Computed minimum direct gap and effective electron mass for crystals that contain strontium

Here are 9 crystals that contain strontium. Their minimum direct gap and effective electron mass were calculated with vdW-DF-C09 in SIESTA 5.4.2. The crystal structures used here were relaxed with PBEsol first. Only the mean atomic mass is not a calculated value. It follows from the formula.

```
crystal,structure,minimum direct gap (eV),mean atomic mass (u),electron mass (mₑ)
SrCaZr2O6,I-42m,3.7,40.61,0.89
Sr2ZrHfO6,I4/m,3.9,54.09,0.66
Sr2ZrHfO6,P4mm,3.7,54.09,0.56
Sr2ZrSnO6,P4/m,3.7,48.12,0.43
SrZrSnPbO6,I-4,3.3,60.07,0.42
SrLi2Nb2O7,I4/mmm,1.9,33.28,0.40
SrPbSb4O12,P-31m,2.9,54.10,0.38
Sr2ZrPbO6,P4/m,1.5,56.97,0.32
SrCaSn2O6,I-42m,1.9,46.11,0.29
```

Crystals with a larger effective electron mass mostly have a larger minimum direct gap too. One exception is SrCaZr2O6. Its effective electron mass is larger than that of Sr2ZrHfO6 (I4/m) (0.89 mₑ vs 0.66 mₑ), but its minimum direct gap is smaller (3.7 eV vs 3.9 eV). Split the table: the 6 crystals that contain zirconium average 3.3 eV in minimum direct gap, the others 2.2 eV. The largest minimum direct gap belongs to Sr2ZrHfO6 (I4/m) (3.9 eV) and the smallest to Sr2ZrPbO6 (1.5 eV).